## Crystals of space group P2_1/m: transverse speed of sound, shear modulus and electronic permittivity

Calculated with PBEsol in VASP 6.6.1, the transverse speed of sound, shear modulus and electronic permittivity of 9 crystals of space group P2_1/m are set out below.

| crystal | transverse speed of sound (km/s) | shear modulus (GPa) | electronic relative permittivity |
|---|---|---|---|
| NaClO3 | 1.631 | 7 | 2.5 |
| NaHO | 2.649 | 15 | 2.4 |
| Li2H4BrClO2 | 2.598 | 16 | 2.9 |
| Ba2BrClF2 | 1.983 | 20 | 3.2 |
| SrTeO3 | 2.038 | 22 | 4.7 |
| TiSnO3 | 2.370 | 28 | 6.2 |
| LuScO3 | 2.510 | 48 | 4.6 |
| LuYO3 | 2.460 | 49 | 4.4 |
| Si2SnN4 | 3.865 | 66 | 4.9 |

There is a general tendency for a higher electronic permittivity to be accompanied by a higher shear modulus. SrTeO3 is an exception: its electronic permittivity is higher than that of LuYO3 (4.7 against 4.4), yet its shear modulus is lower (22 GPa against 49 GPa). The highest electronic permittivity in the table belongs to TiSnO3, at 6.2, and the lowest to NaHO, at 2.4. The 3 crystals that contain chlorine have a mean electronic permittivity of 2.9, against 4.5 for the rest.